The table lists the shear modulus and effective hole mass of 7 crystals of space group Pm that contain sulfur, all calculated with PBE in VASP.

\begin{tabular}{lrr}
\hline
crystal & shear modulus (GPa) & hole mass (mₑ) \\
\hline
BeCd2HgS4 & 22 & 0.33 \\
BaTiSO2 & 29 & 0.74 \\
SrPbS2O6 & 23 & 1.58 \\
Zn3CdSe2S2 & 25 & 0.27 \\
Ga4TeSeS2 & 15 & 0.81 \\
Zn2Cd2SeS3 & 21 & 0.34 \\
Mg2ZnCdS4 & 21 & 0.57 \\
\hline
\end{tabular}

The effective hole mass is largest for SrPbS2O6 and smallest for Zn3CdSe2S2: 1.58 mₑ against 0.27 mₑ. The shear modulus does not follow the effective hole mass in any clear way across these crystals. The mean effective hole mass comes to 0.38 mₑ for the 4 crystals that contain cadmium, against 1.04 mₑ for the rest.